# Crystals of space group Pmn2_1 that contain nitrogen: calculated lattice parameter c and mean nearest-neighbour distance

We consider 9 crystals of space group Pmn2_1 that contain nitrogen. Their lattice parameter c and mean nearest-neighbour distance were calculated at the r2SCAN level with VASP and are listed in the table.

| crystal | c (Å) | mean nearest-neighbour distance (Å) |
|---|---|---|
| GaInN2 | 4.7342 | 2.00 |
| ScAlN2 | 4.7387 | 1.94 |
| B2PN | 4.7435 | 1.68 |
| ScInN2 | 4.9425 | 2.12 |
| Zn3MoN4 | 5.3036 | 1.92 |
| HfTaN | 5.5520 | 2.18 |
| In2SbN | 5.9534 | 2.35 |
| In2PN | 6.2247 | 2.27 |
| In2AsN | 6.3074 | 2.29 |

A larger mean nearest-neighbour distance is mostly accompanied by a larger lattice parameter c in this set, though not in every case. GaInN2 runs against this trend. Its mean nearest-neighbour distance is larger than that of B2PN (2.00 Å against 1.68 Å), yet its lattice parameter c is smaller (4.7342 Å against 4.7435 Å). The lattice parameter c shows no monotonic trend through the series In2PN 6.2247 Å, In2AsN 6.3074 Å, In2SbN 5.9534 Å, in which one element moves down its group.